### Calculated band gap and maximum zone-centre phonon frequency without LO shift for crystals of space group R3m that contain tellurium

Using VASP and r2SCAN+rVV10, the band gap and maximum zone-centre phonon frequency without LO shift were calculated for 8 crystals of space group R3m that contain tellurium. The results are tabulated below.

| crystal | band gap (eV) | max. phonon at Γ, no LO shift (cm⁻¹) |
|---|---|---|
| ScBiTeSe2 | 1.04 | 253 |
| ScSbTeSe2 | 0.89 | 260 |
| MoTeSe | 0.82 | 321 |
| MoTeS | 0.60 | 416 |
| ScInTeSe2 | 0.58 | 265 |
| GaInTe2 | 0.50 | 249 |
| BiAsTe2S | 0.46 | 215 |
| ScAsTeSe2 | 0.43 | 269 |

Comparing the maximum zone-centre phonon frequency without LO shift with the band gap across the table reveals no consistent pattern. The maximum zone-centre phonon frequency without LO shift is highest for MoTeS and lowest for BiAsTe2S, with values of 416 cm⁻¹ and 215 cm⁻¹ respectively. With maximum zone-centre phonon frequencies without LO shift of 260 cm⁻¹ and 265 cm⁻¹, ScSbTeSe2 and ScInTeSe2 are nearly alike in this respect, but their band gaps, 0.89 eV and 0.58 eV, are clearly apart.